# Density of states near the Fermi level and work function of films that contain silicon

Given below are density of states near the Fermi level and work function of 17 films that contain silicon, as calculated with LDA using CP2K 2026.2. Prior to these calculations, all structures had been relaxed with PBE.

```
crystal	crystal structure	film	DOS within 0.2 eV of the Fermi level (states/eV per atom)	work function (eV)
Si3GeC2(100)	Imm2	4.9 Å	0.53	5.226
CdSiAs2(11-20)	R3m	6.2 Å	0.60	5.153
Si2GeC(010)	Cm	5.2 Å	0.40	5.140
VCoSi(010)	Pnma	7.1 Å	1.36	4.953
Co2NiSi6(100)	I4/mmm	3.8 Å	0.53	4.865
VCoNiSi6(100)	I4mm	7.2 Å	0.48	4.810
CoNiSiGe(010)	Pmn2_1	5.3 Å	1.06	4.736
TiSi2(001)	Cmcm	8.9 Å	0.36	4.699
Si5Pb3(11-20)	R3m	10.7 Å	0.31	4.655
NiSi(001)	Pnma	8.4 Å	0.48	4.551
Si4C(110)	C2/m	9.5 Å	0.25	4.506
MnSi(001)	P2_13	9.0 Å	0.60	4.260
CaSi2(11-20)	CdI2 type	5.8 Å	0.51	4.246
Mn2CoSi(110)	F-43m	4.0 Å	0.78	3.958
YAlSi(110)	Cmcm	3.7 Å	0.84	3.411
TiSi(100)	Pnma	9.8 Å	0.57	3.171
La2CdSi(010)	Amm2	4.5 Å	1.17	2.978
```

- No clear relation between the work function and the density of states near the Fermi level is seen in this table.
- Si3GeC2(100) has the largest work function in the table, at 5.226 eV. La2CdSi(010) has the smallest, at 2.978 eV.
- Similar work function does not imply similar density of states near the Fermi level, as shown by CoNiSiGe(010) (4.736 eV, 1.06 states/eV per atom) and TiSi2(001) (4.699 eV, 0.36 states/eV per atom).
- A mean work function of 5.034 eV is found for the 3 crystals that contain germanium, against 4.301 eV for the rest.